**Volume per atom, density and minimum direct gap in crystals that contain zinc**

Below are 6 crystals that contain zinc. For each, the table gives volume per atom, density and minimum direct gap, calculated with PBE+D3 in Quantum ESPRESSO.

```
crystal           volume per atom (Å³)  density (g/cm³)  minimum direct gap (eV)
Zn2TeSe (R3m)                   25.487            5.495                    0.544
RbZnCO3F (P-6m2)                13.798            3.952                    0.908
Zn3CdSe4 (P-43m)                24.019            5.396                    1.044
Zn3CdS4 (P-43m)                 20.768            4.365                    1.796
NaZnCO3F (P-6m2)                11.620            3.417                    1.914
MgZnO2 (R-3m)                    9.655            5.232                    2.929
```

- Of all the crystals here, Zn2TeSe has the highest density. Its value is 5.495 g/cm³. The lowest density is that of NaZnCO3F, 3.417 g/cm³.
- Density and volume per atom tend to move together. Where the density is higher, the volume per atom is mostly larger.
- Take MgZnO2 and RbZnCO3F. MgZnO2 has the higher density, 5.232 g/cm³ against 3.952 g/cm³. But its volume per atom is smaller, 9.655 Å³ against 13.798 Å³.
- Here is the rule. Mean atomic mass over volume per atom gives the density. In u and Å³, the result times 1.6605 is in g/cm³.